# Summary of volume per atom and density for crystals of three elements

The table below lists the volume per atom and density of 18 crystals of three elements, as calculated with r2SCAN in the unnamed code. The mean atomic mass is included for reference. It is determined by the formula, not by the calculations.

| crystal | structure | mean atomic mass (u) | volume per atom (Å³) | density (g/cm³) |
|---|---|---|---|---|
| Cu2PbO2 | I4_1/amd | 73 | 14.991 | 8.115 |
| ZnCr2S4 | spinel | 43 | 17.872 | 3.950 |
| Sr2SnO4 | Cmce | 51 | 14.863 | 5.713 |
| VMoN2 | P-3m1 | 44 | 9.272 | 7.831 |
| Ge2SiN4 | I-42d | 33 | 10.665 | 5.102 |
| LuTa3O9 | Pnma | 66 | 11.457 | 9.608 |
| InCuPd2 | P-6m2 | 98 | 15.969 | 10.170 |
| MgZnSn | half-Heusler | 69 | 21.603 | 5.340 |
| Rh2SiGe | Pmc2_1 | 77 | 14.340 | 8.874 |
| InFeCo2 | Heusler | 72 | 13.110 | 9.136 |
| TaNbP2 | P4/mmm | 84 | 16.140 | 8.637 |
| ZrTiSe4 | Pmmn | 76 | 26.683 | 4.719 |
| CdHg2Se3 | P3m1 | 125 | 29.324 | 7.083 |
| MgHg4Te5 | I-4m2 | 146 | 35.158 | 6.918 |
| YTaO4 | Cmc2_1 | 56 | 13.109 | 7.048 |
| Cd5Se2S3 | Cm | 82 | 26.707 | 5.075 |
| Li2CO3 | C2/m | 12 | 8.881 | 2.303 |
| Si2N2O | Imm2 | 20 | 11.958 | 2.782 |

The volume per atom ranges from 8.881 Å³ for Li2CO3 to 35.158 Å³ for MgHg4Te5. The data indicate that volume per atom and mean atomic mass tend to increase together. A larger volume per atom is mostly accompanied by a higher mean atomic mass. This does not hold for ZnCr2S4 and InFeCo2. The volume per atom is 17.872 Å³ for ZnCr2S4 and 13.110 Å³ for InFeCo2, whereas the mean atomic mass is 43 u for ZnCr2S4 and 72 u for InFeCo2, so that the mean atomic mass of ZnCr2S4 is lower. The comparison of MgZnSn with Rh2SiGe also runs counter to the tendency, since MgZnSn has a larger volume per atom than Rh2SiGe, 21.603 Å³ against 14.340 Å³, but its mean atomic mass of 69 u is lower than the 77 u found for Rh2SiGe. A mean volume per atom of 27.571 Å³ is obtained for the 3 crystals that contain selenium, against 15.293 Å³ for all others.